**Calculated Debye temperature and formation energy for crystals that contain copper**

The numbers below are calculated, not measured. They give Debye temperature and formation energy for 12 crystals that contain copper, from MACE-MPA-0 runs in MACE.

| crystal | structure | elastic Debye temperature (K) | formation energy (eV/atom) |
|---|---|---|---|
| AlGaCu2O4 | C2/m | 509 | -1.8227 |
| AlInCu2O4 | R-3m | 406 | -1.6441 |
| Zn4CuO5 | Imm2 | 348 | -1.3385 |
| GaIn2Cu3O6 | P-3m1 | 361 | -1.3033 |
| Al2CuRu | P4/mmm | 508 | -0.5309 |
| Al6Cu5Ir | Pmmm | 318 | -0.3115 |
| Mn2InCuTe4 | I-42m | 177 | -0.2356 |
| CoNi3Cu4 | R3m | 420 | 0.0437 |
| Co2NiCu2 | Immm | 422 | 0.0947 |
| Ni2Cu3Ag | Amm2 | 351 | 0.1006 |
| CoCu | P4/nmm | 402 | 0.1130 |
| Ni2CuRu | R3m | 442 | 0.1482 |

There is no clear trend between Debye temperature and formation energy in these crystals. The 4 crystals that contain oxygen have a mean formation energy of -1.5272 eV/atom. The others average -0.0722 eV/atom.